Gap between filled and empty levels, distance to the site's neighbours and change in volume per atom for a set of point defects in crystals that contain oxygen

This entry collects calculated values of the gap between filled and empty levels, distance to the site's neighbours and change in volume per atom for 16 point defects in crystals that contain oxygen. All calculations were carried out in the unnamed plane-wave code at the r2SCAN+D3(BJ)-ATM level.

```
crystal     crystal structure                      defect  gap between filled and empty levels (eV)  mean distance to neighbours (Å)  change in volume (%)
MgO                 rock salt  Rh-doped, cell of 54 atoms                                       1.1                             2.18                 0.824
CaGa2O4                spinel  Na-doped, cell of 28 atoms                                       0.0                             2.16                -0.651
SnO2                 P4_2/mnm  Ir-doped, cell of 24 atoms                                       0.4                             2.01                -1.239
KZn2BBr2O3                R32  Cd-doped, cell of 63 atoms                                       4.2                             2.16                 1.032
TiO2                 I4_1/amd  Ge-doped, cell of 54 atoms                                       2.6                             1.89                -0.390
BeO                  P4_2/mnm  Sb-doped, cell of 64 atoms                                       1.4                             2.18                 4.592
BaO                 NiAs type                    4.17% Br                                       0.0                             3.07                 3.100
LiNbO3                    R-3  Ru-doped, cell of 40 atoms                                       1.8                             1.96                -0.856
CdSnO3                   Pnma                      25% Bi                                       0.0                             2.19                 4.134
LaTaO4                 Cmc2_1                    6.25% Se                                       2.8                             2.55                 5.068
GaInO3               P6_3/mmc                    7.14% Al                                       2.3                             1.87                -0.408
CaTa4O11               P6_322  Nb-doped, cell of 32 atoms                                       3.9                             1.99                 0.043
HfO2                 P4_2/nmc   V-doped, cell of 48 atoms                                       0.8                             1.83                 0.186
Cu2O                    Pn-3m                    3.12% Be                                       0.0                             1.52                -1.119
MgO2                     Pa-3  Na-doped, cell of 48 atoms                                       0.0                             2.25                 1.556
NbAlO4                   C2/m   S-doped, cell of 48 atoms                                       3.2                             2.20                 2.464
```

For most pairs of crystals in the table, the one with the larger change in volume per atom also has the larger distance to the site's neighbours. The tendency does not hold for V-doped HfO2 and Ir-doped SnO2. With a change in volume per atom of 0.186 %, V-doped HfO2 exceeds Ir-doped SnO2 (-1.239 %) in this respect, but its distance to the site's neighbours of 1.83 Å is smaller than that of Ir-doped SnO2, which is 2.01 Å. With 5.068 %, LaTaO4 with 6.25% Se shows the largest change in volume per atom of the set, while Ir-doped SnO2, with -1.239 %, shows the smallest.